### Calculated values of band gap and ionisation energy across films with (001) faces

The table below collects the band gap and ionisation energy for 19 films with (001) faces. Every value comes from a PBE calculation carried out in Quantum ESPRESSO.

| crystal | crystal structure | film | band gap (eV) | ionisation energy (eV) |
|---|---|---|---|---|
| ZnF2(001) | rutile | 6.3 Å | 3.9 | 8.30 |
| Al4GeO8(001) | C2/m | 22.8 Å | 1.9 | 6.58 |
| BaO2(001) | I4/mmm | 10.4 Å | 2.5 | 4.38 |
| SrO(001) | rock salt | 15.6 Å | 2.5 | 3.59 |
| CaSnO3(001) | Pnma | 11.2 Å | 1.4 | 6.07 |
| ZrGeO4(001) | I4_1/a | 8.0 Å | 3.7 | 7.49 |
| MgS(001) | rock salt | 7.8 Å | 2.8 | 5.59 |
| CaWO4(001) | I4_1/a | 8.6 Å | 4.0 | 7.63 |
| BaAgO2(001) | – | 9 Å, Ba at the surface | 0.9 | 4.21 |
| OsS2(001) | Pa-3 | 5.7 Å | 0.5 | 4.92 |
| CoSe2(001) | Pa-3 | 5.8 Å | 0.3 | 4.90 |
| HfO2(001) | rutile | 6.4 Å | 4.2 | 6.41 |
| ZrO2(001) | – | 14 Å, O at the surface | 3.1 | 5.92 |
| Li2SO4(001) | P2_1/c | 8.0 Å | 5.7 | 6.95 |
| KIO4(001) | I4_1/a | 13.0 Å | 2.5 | 7.79 |
| TiGe2O6(001) | C2 | 11.7 Å | 4.0 | 8.22 |
| K2SnTe3(001) | Cmce | 13.3 Å | 1.2 | 5.24 |
| SnSe(001) | rock salt | 6.0 Å | 0.7 | 4.17 |
| ScAlO3(001) | Pnma | 9.9 Å | 3.5 | 6.33 |

Among the crystals listed, the largest band gap belongs to Li2SO4(001) (5.7 eV) and the smallest band gap to CoSe2(001) (0.3 eV). The band gaps and ionisation energies in the table broadly rise together, so that a crystal with a larger band gap usually also has a higher ionisation energy.

An example that runs the other way is SrO(001), whose band gap of 2.5 eV is larger than the 0.5 eV of OsS2(001), while its ionisation energy, 3.59 eV, is lower than the 4.92 eV found for OsS2(001). The crystals HfO2(001) and KIO4(001) likewise depart from the tendency. Although HfO2(001) has the larger band gap of the two, 4.2 eV against 2.5 eV for KIO4(001), it shows the lower ionisation energy, 6.41 eV against 7.79 eV. Taken together, the 3 crystals in the table that contain tin reach a mean band gap of 1.1 eV, while the others average 2.9 eV.